Computed minimum direct gap and effective hole mass, crystals of space group F-43m

For each of 6 crystals of space group F-43m, the minimum direct gap and effective hole mass were calculated with TM using VASP and are given in the table below.

| crystal | minimum direct gap (eV) | hole mass (mₑ) |
|---|---|---|
| MgTiGaIr | 1.22 | 0.7 |
| SrTiGaIr | 0.92 | 0.5 |
| TiZnGaIr | 0.68 | 0.5 |
| MgZrTlIr | 1.12 | 0.5 |
| MgZrInIr | 1.37 | 0.6 |
| MgZrAlIr | 1.50 | 0.6 |

As a rule, the minimum direct gap is larger for the crystals whose effective hole mass is larger. Compare MgTiGaIr and MgZrAlIr. The effective hole mass is 0.7 mₑ for MgTiGaIr and 0.6 mₑ for MgZrAlIr, and the minimum direct gap is 1.22 eV for MgTiGaIr and 1.50 eV for MgZrAlIr. The crystal with the larger effective hole mass thus has the smaller minimum direct gap, against the tendency. The minimum direct gap ranges from 0.68 eV for TiZnGaIr to 1.50 eV for MgZrAlIr. The 3 crystals that contain zirconium have a mean minimum direct gap of 1.33 eV. The others average 0.94 eV.